Selenium-doped crystals: gap between filled and empty levels and change in volume per atom

The table lists the gap between filled and empty levels and change in volume per atom of 9 selenium-doped crystals, all calculated with PBEsol in the unnamed code.

| crystal | crystal structure | defect | gap between filled and empty levels (eV) | change in volume (%) |
|---|---|---|---|---|
| MgO2 | Pa-3 | Se-doped, cell of 48 atoms | 3.00 | 3.763 |
| ZnS | zinc blende | Se-doped, cell of 32 atoms | 2.01 | 0.962 |
| Ga4GeO8 | C2/m | Se-doped, cell of 39 atoms | 1.84 | 1.986 |
| CaV2O6 | C2/m | Se-doped, cell of 54 atoms | 1.68 | −0.507 |
| ZnCu2SiS4 | Pmn2_1 | Se-doped, cell of 32 atoms | 1.28 | 1.066 |
| ZnTe | P6_422 | Se-doped, cell of 24 atoms | 0.40 | −1.712 |
| Ag2HgGeTe3S | Cm | Se-doped, cell of 32 atoms | 0.00 | 0.940 |
| CuPN2 | I-42d | Se-doped, cell of 40 atoms | 0.00 | 4.603 |
| Al5In3P8 | Cm | Se-doped, cell of 32 atoms | 0.00 | 0.788 |

The 3 crystals that contain oxygen had a mean gap between filled and empty levels of 2.17 eV, the others one of 0.61 eV. Within this table, no clear connection was found between the change in volume per atom of a crystal and its gap between filled and empty levels.